Table of densities of states near the Fermi level for crystals that contain germanium

TPSS calculations in VASP give the densities of states near the Fermi level shown below for 11 crystals that contain germanium. Structures were relaxed beforehand with PBE. The mean atomic mass is not a calculated result but follows from the formula.

```
crystal,mean atomic mass (u),DOS within 0.2 eV of the Fermi level (states/eV per atom)
PdIrGe2 (Pmc2_1),111,0.19
Pt4Si3Ge (R3m),117,0.22
PtIrGe2 (Pmc2_1),133,0.16
PtGe (Pnma),134,0.26
Ge5C (Imm2),63,0.08
Pd4Si3Ge (R3),73,0.30
LaMn2Ge2 (I4/mmm),79,0.64
Ni3Pt3Si2Ge (P-6),99,0.25
Pt2SiGe (Pmc2_1),123,0.24
GeSn2C2 (R3m),67,0.25
GeSn3C2 (P3m1),75,0.24
```

In this set, the mean atomic mass does not follow the density of states near the Fermi level in any clear way.